**Volume per atom, formation energy and density across crystals that contain tellurium**

The table lists volume per atom, formation energy and density for 7 crystals that contain tellurium, calculated at the PBE+D3(BJ) level with GPAW. Unlike the other columns, the mean atomic mass is fixed by the formula alone.

| crystal | structure | volume per atom (Å³) | formation energy (eV/atom) | density (g/cm³) | mean atomic mass (u) |
|---|---|---|---|---|---|
| Bi2Sb4Te6Se3 | C2/m | 30.21 | −0.2244 | 6.990 | 127.17 |
| TiSnTe2S2 | Pm | 25.06 | −0.6514 | 5.367 | 80.98 |
| AlGa2InTe4 | P3m1 | 31.21 | −0.2864 | 5.265 | 98.96 |
| Sb2Te2Se | R3m | 29.36 | −0.1610 | 6.535 | 115.54 |
| Sn2Te2SeS | Cm | 26.97 | −0.2506 | 6.194 | 100.61 |
| BiSbTeSe2 | P2/m | 28.87 | −0.2501 | 7.090 | 123.26 |
| MoTeSe | R3m | 21.64 | −0.4644 | 7.739 | 100.84 |

Extremes of density: MoTeSe at 7.739 g/cm³ and AlGa2InTe4 at 5.265 g/cm³. Mean atomic mass and density tend to increase together across the table.

Counter to this, the density of Bi2Sb4Te6Se3 (6.990 g/cm³) is lower than that of MoTeSe (7.739 g/cm³), although Bi2Sb4Te6Se3 has the higher mean atomic mass (127.17 u against 100.84 u). More room per atom (30.21 Å³, against 21.64 Å³ for MoTeSe) makes Bi2Sb4Te6Se3 the less dense crystal, despite its heavier atoms. The mean atomic mass barely separates Sn2Te2SeS (100.61 u) from MoTeSe (100.84 u), whereas the density does: 6.194 g/cm³ against 7.739 g/cm³. Some of these crystals exist only on paper, and calculations of this kind do not show whether all can be made.